Computed minimum optical phonon frequency, density and Debye temperature for a set of crystals that contain phosphorus

For 10 crystals that contain phosphorus, the minimum optical phonon frequency, density and Debye temperature were calculated with SevenNet-l3i5, using SevenNet. The results are gathered in the table below.

```
crystal,structure,min. optical phonon at Γ (cm⁻¹),density (g/cm³),elastic Debye temperature (K)
Sc5Al2P7,C2/m,-25.71,3.3,405.3
CaCdGeP2,P6_3mc,21.08,4.0,216.6
Al2Ga4As3P3,P3m1,37.72,4.1,338.6
Al3Ga2In2P7,I-4m2,53.71,3.5,385.6
Cu3Si2GeP6,C2,68.82,3.8,341.8
Sr2NiCuP2,P-6m2,79.65,4.8,324.3
Zr3P4,I-43d,87.13,5.4,365.8
Fe2BiP,P-6m2,87.52,9.1,240.2
Ta2BP,R-3m,114.45,11.8,333.9
Al4P3N,P-43m,144.36,2.5,484.5
```

The Debye temperature of Al4P3N, 484.5 K, is the highest in the table, while that of CaCdGeP2, 216.6 K, is the lowest. The Debye temperature and the density tend to move in opposite directions: where the Debye temperature is higher, the density is mostly lower.

The tendency is not without exceptions. Compare Zr3P4 with CaCdGeP2: the Debye temperature of Zr3P4, 365.8 K, is higher than the 216.6 K of CaCdGeP2, and yet the density of Zr3P4, 5.4 g/cm³, is higher than that of CaCdGeP2, 4.0 g/cm³. On average, the Debye temperature is 403.5 K for the 4 crystals that contain aluminium and 303.8 K for the rest. The Debye temperature is almost the same for Al2Ga4As3P3 and Ta2BP, at 338.6 K and 333.9 K. Their densities, 4.1 g/cm³ and 11.8 g/cm³, differ clearly.

The phonon frequencies below follow the usual convention: imaginary frequencies are written as negative numbers. Any negative value therefore tells us that this form of the structure is not stable. These results do not establish that each crystal can be made. A few of them exist only as entries on paper.